### Data brief on crystals that contain copper: mean nearest-neighbour distance, density and density of states near the Fermi level

This brief covers 12 crystals that contain copper. The mean nearest-neighbour distance, density and density of states near the Fermi level in the table come from my LDA calculations in VASP 6.6.1. The column for mean atomic mass is derived from each formula, not computed.

```
crystal,structure,mean nearest-neighbour distance (Å),mean atomic mass (u),density (g/cm³),DOS within 0.2 eV of the Fermi level (states/eV per atom)
CuPt2,I4/mmm,2.608,151.2,18.463,1.2
CuPt,P3m1,2.553,129.3,16.327,0.5
CuAu,Amm2,2.572,130.3,14.705,0.2
Hf3Cu4As2,P-62m,2.484,104.4,11.813,0.4
Cu3AuAs2,P-4m2,2.456,89.6,10.134,0.3
CoCu,WC type,2.425,61.2,9.720,1.2
Cu3PdAs2,P-4m2,2.436,74.5,8.857,0.3
CoCuBC,Amm2,1.811,36.3,7.669,0.5
Ti2CoCu,P2_1/m,2.398,54.6,6.966,1.0
ZnCu2SnO4,P-3m1,1.866,46.9,6.163,0.6
Al2Cu,antifluorite,2.460,39.2,4.255,0.3
Al6NiCu,P-6m2,2.445,35.5,4.061,0.5
```

The mean atomic mass and the mean nearest-neighbour distance tend to rise together in this table. Compare CoCu with Al2Cu: CoCu has the higher mean atomic mass (61.2 u versus 39.2 u), but a mean nearest-neighbour distance (2.425 Å) that is smaller than that of Al2Cu (2.460 Å). The tendency also fails for Ti2CoCu and Al6NiCu. I get 54.6 u and 35.5 u for the mean atomic mass, so Ti2CoCu has the higher mean atomic mass, but I get 2.398 Å and 2.445 Å for the mean nearest-neighbour distance, so its mean nearest-neighbour distance is smaller. Of all entries, CuPt2 shows the largest mean nearest-neighbour distance, 2.608 Å. At the other end is CoCuBC, with 1.811 Å.